## Band gaps for a set of crystals that contain sulfur

The band gaps in the following table were computed in VASP with rev-vdW-DF2, for 10 crystals that contain sulfur. The crystal structures were relaxed beforehand with a different method, PBE+D3(BJ). I added the mean atomic mass for comparison. It comes from the formula, not from the calculations.

```
crystal    structure  mean atomic mass (u)  band gap (eV)
WSeS              Cm                  98.3          0.865
TaMoS4          C2/m                  67.5          0.000
MoSeS           P3m1                  69.0          0.265
Bi2SBr2O       P-4m2                 104.3          1.109
W2Se3S         P-3m1                 106.1          0.622
WMoSeS3         P3m1                  75.8          0.697
ReMo3S8        P-6m2                  60.9          0.000
TaMoSeS3        P3m1                  75.3          0.000
Sn2TeSeS2       P3m1                  84.7          0.000
TaNbPdS6          Cm                  63.6          0.000
```

On the whole, the mean atomic mass tends to be higher where the band gap is larger. This does not hold for MoSeS and Sn2TeSeS2. Although MoSeS has a larger band gap, 0.265 eV against 0.000 eV, its mean atomic mass of 69.0 u is lower than the 84.7 u of Sn2TeSeS2. If you separate the 3 crystals that contain tungsten from the others, the mean band gap comes to 0.728 eV for them and 0.196 eV for the rest. These results don't settle whether the crystals can be made. Some of them exist only on paper.